## Band gaps for a set of crystals that contain gallium

The table lists the band gaps of 11 crystals that contain gallium, calculated with DD-RSH-CAM in VASP. All values refer to crystal structures that had been relaxed with r2SCAN in an earlier step. The mean atomic mass listed in the table is obtained from the formula and does not depend on the calculations.

| crystal | structure | mean atomic mass (u) | band gap (eV) |
|---|---|---|---|
| GaAl3N4 | R-3m | 25.8 | 5.31 |
| AgGaS2 | R3m | 60.4 | 1.95 |
| AlGaAg2S4 | I-4 | 55.1 | 3.32 |
| AgGaS2 | P3m1 | 60.4 | 2.02 |
| Al2GaInP4 | Amm2 | 45.3 | 2.15 |
| GaN | wurtzite | 41.9 | 3.74 |
| Ga2Te5 | I4/m | 111.1 | 1.65 |
| AlGaCu2Te4 | I-4 | 91.8 | 1.77 |
| Ga2O3 | R3m | 37.5 | 4.96 |
| GaInCdO4 | R3m | 51.6 | 3.05 |
| AlGa3P4 | Amm2 | 45.0 | 2.30 |

Mean atomic mass and band gap are negatively correlated in this set: crystals whose mean atomic mass is higher mostly have a smaller band gap. One exception concerns AlGaAg2S4 and Al2GaInP4. The mean atomic mass is higher for AlGaAg2S4 (55.1 u) than for Al2GaInP4 (45.3 u), whereas the band gap is larger for AlGaAg2S4 (3.32 eV) than for Al2GaInP4 (2.15 eV). The largest band gap in the table belongs to GaAl3N4 (5.31 eV), the smallest band gap to Ga2Te5 (1.65 eV).

Not all of these crystals are necessarily makeable, and calculations of this kind do not decide the matter. Some exist only on paper.